Table of distance to the site's neighbours and substitution energy: point defects in crystals that contain sulfur

Using the unnamed code and PBEsol, the distance to the site's neighbours and substitution energy were calculated for 9 point defects in crystals that contain sulfur. The results are tabulated below.

```
crystal    crystal structure                            defect  mean distance to neighbours (Å)  substitution energy (eV)
KCu4S3                P4/mmm         Y-doped, cell of 32 atoms                             3.50                     -1.12
Bi4SeS                 P-3m1         I-doped, cell of 36 atoms                             3.24                     -0.45
InAgS2                 I-42d        Pb-doped, cell of 32 atoms                             2.67                      1.31
CdS                 wurtzite        Ca-doped, cell of 36 atoms                             2.66                     -2.43
ZrSnTeS3                   –  P-doped, sheet, cell of 36 atoms                             2.53                      2.15
V5S4                    I4/m        Br-doped, cell of 27 atoms                             2.52                      2.24
Cu2ZnSnS4                I-4        Lu-doped, cell of 32 atoms                             2.52                     -2.71
BaSn3S4                   Pm        Al-doped, cell of 32 atoms                             2.31                      0.15
Cu3AsS4                I-42m        Si-doped, cell of 32 atoms                             2.16                     -1.98
```

In this set of crystals, the distance to the site's neighbours shows no clear dependence on the substitution energy. The distances to the site's neighbours range from 2.16 Å for Si-doped Cu3AsS4 to 3.50 Å for Y-doped KCu4S3.

The energies listed are those of neutral defects, taking the pure elements as the source and sink of the exchanged atoms.